### Calculated band gap, density, volume per atom and effective hole mass for crystals of space group Pnma

For 7 crystals of space group Pnma, I calculated the band gap, density, volume per atom and effective hole mass with PBEsol in VASP 6.6.1, and the results are in the table below. As usual for PBEsol, expect these band gaps to be smaller than measured ones.

```json
[
  {"crystal": "CsPbBr3", "band gap (eV)": 2.75, "density (g/cm³)": 5.243, "volume per atom (Å³)": 36.73, "hole mass (mₑ)": 1.4},
  {"crystal": "CsCaI3", "band gap (eV)": 3.43, "density (g/cm³)": 4.331, "volume per atom (Å³)": 42.46, "hole mass (mₑ)": 0.8},
  {"crystal": "Ca3AsN", "band gap (eV)": 0.80, "density (g/cm³)": 3.317, "volume per atom (Å³)": 20.94, "hole mass (mₑ)": 0.2},
  {"crystal": "LaScSe3", "band gap (eV)": 1.18, "density (g/cm³)": 5.615, "volume per atom (Å³)": 24.89, "hole mass (mₑ)": 0.3},
  {"crystal": "Y2Se2O", "band gap (eV)": 1.58, "density (g/cm³)": 5.482, "volume per atom (Å³)": 21.31, "hole mass (mₑ)": 0.6},
  {"crystal": "GaSnBO4", "band gap (eV)": 2.91, "density (g/cm³)": 5.165, "volume per atom (Å³)": 12.09, "hole mass (mₑ)": 1.8},
  {"crystal": "CsSnBr3", "band gap (eV)": 2.25, "density (g/cm³)": 4.558, "volume per atom (Å³)": 35.80, "hole mass (mₑ)": 1.1}
]
```

In terms of density, the range runs from 3.317 g/cm³ for Ca3AsN up to 5.615 g/cm³ for LaScSe3. As far as this table goes, knowing the band gap tells you little about the density.